## Crystals of space group I-42d that contain selenium: band gap, lattice parameter c, refractive index and static permittivity

The following table contains calculated band gap, lattice parameter c, refractive index and static permittivity for 8 crystals of space group I-42d that contain selenium. The calculations used r2SCAN as implemented in the unnamed plane-wave code.

```
crystal,band gap (eV),c (Å),long-wavelength refractive index,static relative permittivity
AlCuSe2,1.500,11.0463,2.64,8.9
ZrSe2,1.901,11.1675,2.39,8.3
Zn2SeS,2.240,11.0445,2.43,9.0
Mg2SeS,3.635,11.5877,2.00,6.5
AlAgSe2,1.786,10.9312,2.47,8.4
LiInSe2,2.120,11.7333,2.31,8.3
HfSe2,2.165,10.9873,2.29,7.2
CuBSe2,1.715,9.6731,2.97,9.9
```

Crystals with a higher refractive index generally have a higher static permittivity as well. AlCuSe2 and Zn2SeS are one exception. AlCuSe2 has the higher refractive index of the two, 2.64 compared with 2.43, while its static permittivity, 8.9, is lower than that of Zn2SeS, 9.0.